We calculated the minimum direct gap, ionisation energy and electron affinity of 14 films with (110) faces with LDA, using Quantum ESPRESSO 7.5. The results are collected in the table. The crystal structures had been relaxed with PBE before these calculations.

```
crystal       crystal structure                     film  minimum direct gap (eV)  ionisation energy (eV)  electron affinity (eV)
YScN2(110)               P4/mmm                    4.7 Å                    0.318                   3.202                     2.9
In2SbAs(110)                  –   9 Å, Sb at the surface                    0.438                   4.685                     4.2
LaH3(110)                 Fm-3m                    9.8 Å                    0.605                   2.665                     2.1
InN(110)            zinc blende                    7.1 Å                    0.648                   5.626                     5.0
PbSe(110)             rock salt                   13.2 Å                    0.881                   4.963                     4.1
CdSe(110)                     –  13 Å, Se at the surface                    0.905                   5.902                     5.0
GaInN2(110)               I-42d                    6.8 Å                    1.034                   5.742                     5.0
Cd2TeSe(110)                  –   9 Å, Te at the surface                    1.042                   5.439                     4.4
InP(110)            zinc blende                    6.3 Å                    1.046                   5.414                     4.8
CdTe(110)           zinc blende                   11.7 Å                    1.079                   5.463                     4.4
AlB2P3(110)              Cmc2_1                   10.3 Å                    1.584                   5.355                     4.4
MgO(110)              rock salt                   10.5 Å                    2.047                   5.010                     3.0
SiO2(110)                   I-4                    6.3 Å                    3.344                   8.400                     5.1
TaAlO4(110)                C2/m                    7.2 Å                    3.948                   7.552                     3.6
```

- There was a general trend in the table for the ionisation energy to be higher when the electron affinity was larger.
- The trend did not hold for InP(110) and TaAlO4(110): InP(110) had the larger electron affinity (4.8 eV, against 3.6 eV for TaAlO4(110)), but its ionisation energy, 5.414 eV, was lower than that of TaAlO4(110), 7.552 eV.
- CdSe(110) and SiO2(110) had nearly the same electron affinity (5.0 eV and 5.1 eV) but clearly different ionisation energies (5.902 eV and 8.400 eV).
- The 4 crystals that contain indium had a mean electron affinity of 4.8 eV, the others one of 3.9 eV.